Calculated static permittivity, shear modulus and band gap of crystals of space group I-42d

The table below lists the static permittivity, shear modulus and band gap of 8 crystals of space group I-42d, as calculated with PBEsol in VASP 6.6.1.

| crystal | static relative permittivity | shear modulus (GPa) | band gap (eV) |
|---|---|---|---|
| MgCdTe2 | 9.5 | 13 | 1.503 |
| MgCdSe2 | 8.7 | 15 | 1.488 |
| GeO2 | 5.2 | 17 | 3.759 |
| MgCdS2 | 7.9 | 18 | 2.105 |
| Al2AsP | 11.0 | 43 | 1.361 |
| Al2CS | 10.7 | 67 | 1.556 |
| MgGeN2 | 9.3 | 79 | 2.596 |
| CO2 | 6.3 | 125 | 7.552 |

A higher static permittivity tends to go with a smaller band gap in this table. This does not hold for Al2CS and MgCdSe2. The static permittivity of Al2CS is higher (10.7 against 8.7), but its band gap is larger (1.556 eV against 1.488 eV). Of the crystals listed, Al2AsP has the highest static permittivity, at 11.0, and GeO2 the lowest, at 5.2.